# Computed band gap and effective electron mass across crystals that contain oxygen

We report the band gap and effective electron mass of 6 crystals that contain oxygen. The values were obtained from r2SCAN+D3(BJ)-ATM calculations in the unnamed code.

```
crystal    structure  band gap (eV)  electron mass (mₑ)
ScAlO3          R-3c          4.521                2.23
La2ScInO6     P2_1/c          4.375                0.63
SrSnO3          Pnma          2.696                0.36
CeSnO4        P4/nmm          1.382                0.34
H3C4S2NO         P-1          1.317                1.02
CeSnO4        P4/mmm          1.199                0.32
```

Across the table, the effective electron mass spans from 0.32 mₑ for CeSnO4 (P4/mmm) up to 2.23 mₑ for ScAlO3. In most cases, the crystals with the larger band gap also have the larger effective electron mass. SrSnO3 and H3C4S2NO run against this tendency. SrSnO3 has the larger band gap of the two (2.696 eV against 1.317 eV), yet its effective electron mass is smaller (0.36 mₑ against 1.02 mₑ). Averaged over the 3 crystals that contain tin, the effective electron mass is 0.34 mₑ, against 1.29 mₑ for the rest.